**Results for chromium vacancies: calculated defect formation energy and outward shift of the neighbours**

For each of 14 chromium vacancies, the defect formation energy and outward shift of the neighbours given in the table were obtained from PBEsol calculations carried out with the unnamed code.

```
crystal	crystal structure	defect	defect formation energy (eV)	mean outward shift of neighbours (Å)
HfCr2	P6_3/mmc	Cr vacancy (site 1 of 2), cell of 35 atoms	3.390	-0.03
TiCrC2	R-3m	Cr vacancy, cell of 27 atoms	4.984	0.02
TaCr3Ag2S8	R-3m	Cr vacancy, cell of 27 atoms	3.033	0.10
CrAlMoC	P6_3mc	Cr vacancy, cell of 31 atoms	1.589	-0.04
CrB	Cmcm	Cr vacancy, cell of 23 atoms	2.671	-0.04
CrMo3N4	P-6m2	Cr vacancy, cell of 31 atoms	1.870	0.05
CrWSi4	C2/m	Cr vacancy, cell of 35 atoms	3.192	-0.02
CrAg2O2	P-3m1	Cr vacancy, cell of 34 atoms	3.405	0.23
Nb2Cr2CN	P2_1/m	Cr vacancy (next to 1 C), cell of 23 atoms	3.326	-0.05
Cr2F5	C2/c	Cr vacancy (6-fold site), cell of 27 atoms	1.726	0.26
TaCr2	P6_3/mmc	Cr vacancy (site 1 of 2), cell of 35 atoms	2.914	-0.08
CrSi	P2_13	Cr vacancy, cell of 31 atoms	1.004	-0.04
ZnCr2Se2O2	Cm	Cr vacancy (site 2 of 3), cell of 27 atoms	1.871	0.27
VCrO3	R3c	Cr vacancy, cell of 39 atoms	1.368	0.08
```

The Cr vacancy in TiCrC2 shows the highest defect formation energy in the set, 4.984 eV, while the lowest defect formation energy, 1.004 eV, is found for the Cr vacancy in CrSi. The data do not indicate a systematic dependence of the outward shift of the neighbours on the defect formation energy.

The defects are neutral, and their energies refer to atoms exchanged with the pure elements.